### Calculated maximum shift of a host atom, gap between filled and empty levels and defect formation energy of oxygen interstitials

The maximum shift of a host atom, gap between filled and empty levels and defect formation energy shown below were not measured but calculated, with PBEsol in VASP, for 14 oxygen interstitials.

| crystal | crystal structure | defect | max. shift of a host atom (Å) | gap between filled and empty levels (eV) | defect formation energy (eV) |
|---|---|---|---|---|---|
| Al3InSb4 | P-43m | O interstitial, cell of 33 atoms | 0.6 | 0.79 | -2.1 |
| AlGa2As3 | Imm2 | O interstitial, cell of 31 atoms | 0.5 | 0.95 | -1.7 |
| Ga2InAs3 | Pm | O interstitial, cell of 25 atoms | 0.5 | 0.11 | -1.1 |
| Ga2CuAgSe4 | I-4 | O interstitial, cell of 33 atoms | 0.6 | 0.26 | -0.5 |
| ZnSiN2 | R3m | O interstitial, cell of 29 atoms | 0.4 | 0.00 | -0.1 |
| YSc2AlN4 | R3m | O interstitial, cell of 33 atoms | 0.3 | 0.08 | 0.1 |
| ScInN2 | P3m1 | O interstitial, cell of 37 atoms | 0.7 | 1.36 | 0.4 |
| Al3Ga2BN6 | P31m | O interstitial, cell of 37 atoms | 0.5 | 2.85 | 1.2 |
| AgO | I4_1/a | O interstitial, cell of 33 atoms | 0.9 | 0.00 | 1.3 |
| SiGeO4 | P2_1 | O interstitial, cell of 25 atoms | 0.7 | 3.41 | 1.7 |
| SiO2 | P3_121 | O interstitial, cell of 28 atoms | 0.6 | 4.64 | 2.0 |
| Zr2HfSiO8 | I-4 | O interstitial, cell of 25 atoms | 0.4 | 4.02 | 2.1 |
| HfO2 | Pca2_1 | O interstitial, cell of 25 atoms | 0.7 | 3.51 | 7.2 |
| BeO | wurtzite | O interstitial, cell of 37 atoms | 0.7 | 5.81 | 9.4 |

It can also help to split the table into groups. The 6 crystals that contain oxygen have a mean gap between filled and empty levels of 3.56 eV, while the rest have a mean of 0.80 eV. The gap between filled and empty levels and the defect formation energy generally go up together here: where the gap between filled and empty levels is larger, the defect formation energy is usually higher too. An exception can be found in the O interstitial in AlGa2As3 and the O interstitial in AgO. With 0.95 eV, the O interstitial in AlGa2As3 has a larger gap between filled and empty levels than the O interstitial in AgO with 0.00 eV, yet its defect formation energy (-1.7 eV) is lower than the defect formation energy of the O interstitial in AgO (1.3 eV).

In this example the defects carry no charge, and their energies are for atoms exchanged with the pure elements.